Computed Drude plasma energy, volume per atom, phonon-limited resistivity at 300 K and electron mean free path at 300 K for a set of crystals of space group Pmmm

For 15 crystals of space group Pmmm, the Drude plasma energy, volume per atom, phonon-limited resistivity at 300 K and electron mean free path at 300 K were calculated with PBEsol, using the unnamed plane-wave code. The results are given in the table below.

| crystal | Drude plasma energy (eV) | volume per atom (Å³) | resistivity from phonons at 300 K (μΩ cm) | electron mean free path at 300 K (nm) |
|---|---|---|---|---|
| TiAl3 | 4.050 | 15.953 | 21.7 | 7.5 |
| TiTaAl2 | 5.115 | 16.031 | 18.1 | 6.4 |
| CoNiW2 | 5.649 | 12.826 | 11.7 | 9.2 |
| NiCu3 | 5.992 | 11.023 | 2.9 | 31.4 |
| Ta2CoNi | 6.171 | 13.743 | 20.4 | 3.4 |
| TiCu2Mo | 6.201 | 13.396 | 23.4 | 3.2 |
| PtIrWMo | 6.241 | 14.779 | 12.8 | 8.8 |
| Cu3Pt | 6.347 | 12.363 | 3.3 | 30.6 |
| Ag3Pt | 6.435 | 16.110 | 3.8 | 32.5 |
| IrRuWMo | 7.795 | 14.529 | 9.9 | 6.9 |
| PtRu3 | 8.095 | 13.740 | 10.4 | 5.0 |
| AlCu3 | 8.501 | 12.045 | 3.9 | 20.0 |
| Al3Ag | 9.372 | 16.328 | 5.9 | 13.4 |
| Al5Ag | 9.440 | 16.273 | 5.6 | 13.8 |
| Al5Cu | 9.835 | 15.203 | 4.8 | 14.7 |

In most cases, a higher phonon-limited resistivity at 300 K goes together with a shorter electron mean free path at 300 K. One exception: TiAl3 has a higher phonon-limited resistivity at 300 K than PtRu3 (21.7 μΩ cm against 10.4 μΩ cm), while the electron mean free path at 300 K of TiAl3 is longer (7.5 nm against 5.0 nm). Of the crystals in the table, 3 contain titanium. Their mean phonon-limited resistivity at 300 K is 21.1 μΩ cm, while the remaining crystals average 8.0 μΩ cm. At the upper end of the phonon-limited resistivity at 300 K values is TiCu2Mo, with 23.4 μΩ cm. At the lower end is NiCu3, with 2.9 μΩ cm.